Distance to the site's neighbours, density of states near the Fermi level and change in volume per atom of point defects in crystals that contain nitrogen

We calculated the distance to the site's neighbours, density of states near the Fermi level and change in volume per atom of 15 point defects in crystals that contain nitrogen with r2SCAN, using the unnamed plane-wave code, and the results are collected in the following table.

```
crystal	crystal structure	defect	mean distance to neighbours (Å)	DOS within 0.4 eV of the Fermi level (states/eV per atom)	change in volume (%)
Ti2CN	Pmmn	25% Pb	2.765	0.300	35.4
Hf4Nb2CN5	P3m1	25% Sn	2.783	0.265	6.1
Zr4HfTiN6	Cm	8.33% Se	2.507	0.321	6.1
ScCu2N2Cl	P-6m2	Sr-doped, cell of 24 atoms	2.463	0.775	3.9
Hf3InN4	Pm-3m	P-doped, cell of 32 atoms	2.450	0.258	3.5
Hf4Ti3N7	R-3m	4.76% P	2.414	0.353	2.7
TaMoN2	P-3m1	4.17% P	2.362	0.393	2.4
Hf2CN	P-3m1	Bi-doped, cell of 36 atoms	2.475	0.277	2.2
ZrHfN2	C2/m	25% C	2.276	0.269	2.1
Zr7HfN8	C2/m	12.5% C	2.278	0.291	1.1
Nb5C2N3	Cm	Hf-doped, cell of 30 atoms	2.280	0.460	0.7
HfN	rock salt	6.25% Zr	2.304	0.288	0.3
Ta3Mo3N4	P4mm	12.5% O	2.221	0.310	0.1
Hf4InN3	P6_3/mmc	O-doped, cell of 48 atoms	2.301	0.273	0.1
Zr2HfTi2N5	C2/m	25% Ta	2.210	0.368	-1.3
```

The highest density of states near the Fermi level in the table is that of Sr-doped ScCu2N2Cl, at 0.775 states/eV per atom, whereas P-doped Hf3InN4, at 0.258 states/eV per atom, has the lowest. A comparison of the distance to the site's neighbours with the density of states near the Fermi level reveals no clear trend for the crystals listed. Comparable values of the distance to the site's neighbours (2.463 Å for Sr-doped ScCu2N2Cl, 2.475 Å for Bi-doped Hf2CN) are accompanied by distinctly different values of the density of states near the Fermi level (0.775 states/eV per atom and 0.277 states/eV per atom).